## Table: volume per atom, Poisson's ratio, longitudinal speed of sound and density for crystals of space group P3m1

For 15 crystals of space group P3m1 we calculated the volume per atom, Poisson's ratio, longitudinal speed of sound and density with PET-OMat-S in UPET, and the results are in the table below.

\begin{tabular}{lrrrr}
\hline
crystal & volume per atom (Å³) & Poisson's ratio & longitudinal speed of sound (km/s) & density (g/cm³) \\
\hline
Si4PbC5 & 11.93 & 0.195 & 8.0 & 5.283 \\
Si4GeSn & 23.26 & 0.229 & 6.0 & 3.613 \\
HfCrCN & 10.16 & 0.241 & 7.1 & 10.485 \\
Al2Ga6AsP7 & 21.22 & 0.245 & 6.1 & 3.736 \\
TiTaCo9W & 11.67 & 0.265 & 5.8 & 11.178 \\
AlInAs2 & 26.45 & 0.266 & 4.6 & 4.577 \\
Nb2Cr2SiC3 & 11.27 & 0.274 & 7.4 & 6.517 \\
ScAl5N6 & 11.26 & 0.279 & 9.7 & 3.242 \\
SiGe3Pb2 & 29.39 & 0.284 & 3.4 & 6.218 \\
Zn4TeSeS2 & 23.31 & 0.297 & 4.4 & 4.738 \\
ScGaInN3 & 11.45 & 0.298 & 6.7 & 6.562 \\
WSiC2 & 11.74 & 0.352 & 6.1 & 8.340 \\
HfMoSi2C4 & 12.47 & 0.353 & 6.4 & 6.301 \\
ZnCuS2 & 18.93 & 0.360 & 4.9 & 4.233 \\
Ag2PdSn & 19.22 & 0.408 & 3.2 & 9.525 \\
\hline
\end{tabular}

On the whole, the volume per atom and the longitudinal speed of sound move in opposite directions: a larger volume per atom tends to come with a lower longitudinal speed of sound. The trend breaks for Si4PbC5 and ScGaInN3. Si4PbC5 has a volume per atom of 11.93 Å³ and ScGaInN3 one of 11.45 Å³, yet the longitudinal speed of sound is 8.0 km/s for Si4PbC5 and 6.7 km/s for ScGaInN3, so higher for Si4PbC5. We see this again for AlInAs2 compared with Ag2PdSn: the volume per atom is 26.45 Å³ for AlInAs2 and 19.22 Å³ for Ag2PdSn, so AlInAs2 has the larger volume per atom, but the longitudinal speed of sound of AlInAs2 is higher at 4.6 km/s versus 3.2 km/s. Of all crystals in the table, SiGe3Pb2 has the largest volume per atom (29.39 Å³) and HfCrCN the smallest volume per atom (10.16 Å³).